Computed shear modulus, bulk modulus, formation energy and maximum zone-centre phonon frequency without LO shift of selected crystals that contain silver

Table contents: shear modulus, bulk modulus, formation energy and maximum zone-centre phonon frequency without LO shift of 8 crystals that contain silver, from SevenNet-l3i5 calculations performed with SevenNet.

| crystal | structure | shear modulus (GPa) | bulk modulus (GPa) | formation energy (eV/atom) | max. phonon at Γ, no LO shift (cm⁻¹) |
|---|---|---|---|---|---|
| Cs4AgF5 | C2/m | 5.05 | 6 | -2.33 | 421.0 |
| AgGeF6 | P-1 | 12.05 | 22 | -1.97 | 581.2 |
| AlGa3Ag4Se8 | C2 | 15.48 | 50 | -0.50 | 332.4 |
| Cu5AgSb2 | Amm2 | 16.54 | 87 | 0.07 | 201.5 |
| Al5Cu2Ag2Rh | Cm | 31.80 | 109 | -0.29 | 347.9 |
| Mn2Ag3Pd3 | I4mm | 34.96 | 108 | -0.08 | 209.8 |
| Cu2AgPt | R3m | 47.15 | 177 | 0.01 | 238.7 |
| AgRe4 | I4/mmm | 61.71 | 278 | 0.25 | 176.3 |

In most cases the formation energy is lower where the maximum zone-centre phonon frequency without LO shift is higher. AgGeF6 deviates from this trend: its maximum zone-centre phonon frequency without LO shift (581.2 cm⁻¹) exceeds that of Cs4AgF5 (421.0 cm⁻¹), yet its formation energy (-1.97 eV/atom) is higher than that of Cs4AgF5 (-2.33 eV/atom). The maximum zone-centre phonon frequency without LO shift of AgGeF6, 581.2 cm⁻¹, is the maximum of the set. The minimum, 176.3 cm⁻¹, belongs to AgRe4.